**Volume per atom, shear modulus and transverse speed of sound for a set of crystals of three elements**

Each row gives volume per atom, shear modulus and transverse speed of sound for one of 9 crystals of three elements. The values come from SevenNet-0 calculations in SevenNet.

| crystal | volume per atom (Å³) | shear modulus (GPa) | transverse speed of sound (km/s) |
|---|---|---|---|
| Li2SnTe3 (Cm) | 32.7 | 5.9 | 1.2 |
| GaIn3As4 (Pmm2) | 28.1 | 19.4 | 1.9 |
| Li7InO4 (C2/m) | 12.9 | 9.7 | 2.0 |
| TaNbCo4 (Pmma) | 12.8 | 55.1 | 2.2 |
| In5AsP4 (Imm2) | 26.9 | 26.9 | 2.4 |
| Hf2GeO6 (P-3m1) | 10.4 | 88.8 | 3.1 |
| Mg2Ni3N (R-3m) | 11.4 | 56.6 | 3.1 |
| AlGa2F9 (P-3m1) | 13.3 | 58.3 | 4.1 |
| Nb2CN (Imm2) | 11.5 | 134.2 | 4.2 |

Where the transverse speed of sound is higher, the shear modulus is mostly higher too. An exception: Li7InO4 has a higher transverse speed of sound than GaIn3As4 (2.0 km/s against 1.9 km/s), yet its shear modulus of 9.7 GPa is lower than the 19.4 GPa of GaIn3As4. Splitting the table, the 3 crystals that contain indium average 2.1 km/s in transverse speed of sound. The others average 3.0 km/s.